**Computed values of minimum direct gaps for crystals that contain rubidium**

The following table contains minimum direct gaps for 12 crystals that contain rubidium. The values were calculated with Quantum ESPRESSO 7.5 at the HSE06 level. The calculations were performed on structures previously relaxed at the r2SCAN level. Unlike the other values, the mean atomic mass follows from the chemical formula.

| crystal | mean atomic mass (u) | minimum direct gap (eV) |
|---|---|---|
| RbAu (CsCl type) | 141 | 1.95 |
| RbBr (rock salt) | 83 | 5.33 |
| RbCdP (P4/nmm) | 76 | 1.16 |
| CsRbNaYCl6 (F-43m) | 54 | 6.51 |
| RbS3Br (R3m) | 52 | 2.86 |
| CsRb2ScF6 (I4/m) | 46 | 8.28 |
| RbNbO3 (Amm2) | 45 | 4.60 |
| RbBrO3 (R3m) | 43 | 5.40 |
| Rb2KScF6 (I4/m) | 37 | 8.84 |
| Rb2NaScF6 (Fm-3m) | 35 | 9.31 |
| RbClO3 (R3m) | 34 | 6.99 |
| RbMgF3 (cubic perovskite) | 33 | 9.66 |

Crystals with a higher mean atomic mass tend to have a smaller minimum direct gap. Against this trend, the minimum direct gap of CsRbNaYCl6 (6.51 eV) is larger than that of RbNbO3 (4.60 eV), even though the mean atomic mass of CsRbNaYCl6 (54 u) is higher than that of RbNbO3 (45 u).

The tendency is likewise not followed by RbBr and RbS3Br. The higher mean atomic mass is found for RbBr (83 u, compared with 52 u for RbS3Br), while the minimum direct gap of RbBr, 5.33 eV, is larger than that of RbS3Br, 2.86 eV. Averaged over the 4 crystals that contain fluorine, the minimum direct gap is 9.02 eV. For the other crystals the average is 4.35 eV. The minimum direct gap ranges from 1.16 eV for RbCdP to 9.66 eV for RbMgF3.